Computed minimum direct gaps for crystals that contain nitrogen

For 14 crystals that contain nitrogen, minimum direct gaps were calculated with r2SCAN+D3(BJ), using the unnamed plane-wave code. The results are tabulated below. Geometry came from a prior PBE relaxation. Mean atomic mass is not a calculated result. It follows from the formula.

\begin{tabular}{lrrr}
\hline
crystal & structure & minimum direct gap (eV) & mean atomic mass (u) \\
\hline
V3Bi3N8 & Pm & 0.91 & 63.70 \\
AlIn5N6 & Cm & 0.33 & 57.09 \\
GaIn2N3 & Cm & 0.38 & 56.90 \\
Y2ScInN4 & I-4m2 & 1.23 & 49.20 \\
AlGaIn2N4 & P3m1 & 0.88 & 47.80 \\
Ga3InN4 & Cm & 1.21 & 47.50 \\
ScInN2 & C2 & 2.24 & 46.95 \\
YScN2 & C2 & 1.00 & 40.47 \\
YAlGa2N4 & Pm & 2.49 & 38.92 \\
Sc2AlInN4 & Cm & 1.96 & 35.97 \\
ScGaN2 & C2 & 2.21 & 35.67 \\
AlGa2N3 & R3 & 2.87 & 34.74 \\
ScAlGa2N4 & Pm & 3.06 & 33.43 \\
ScAlN2 & C2 & 2.39 & 24.99 \\
\hline
\end{tabular}

Minimum direct gap is largest for ScAlGa2N4, at 3.06 eV, and smallest for AlIn5N6, at 0.33 eV. A higher mean atomic mass generally goes with a smaller minimum direct gap, though not in every case. V3Bi3N8 and GaIn2N3 go against this tendency. V3Bi3N8 has the higher mean atomic mass (63.70 u against 56.90 u), yet its minimum direct gap is larger: 0.91 eV against 0.38 eV. With mean atomic mass of 47.80 u and 46.95 u, AlGaIn2N4 and ScInN2 are near twins in that respect. In minimum direct gap they differ: 0.88 eV and 2.24 eV.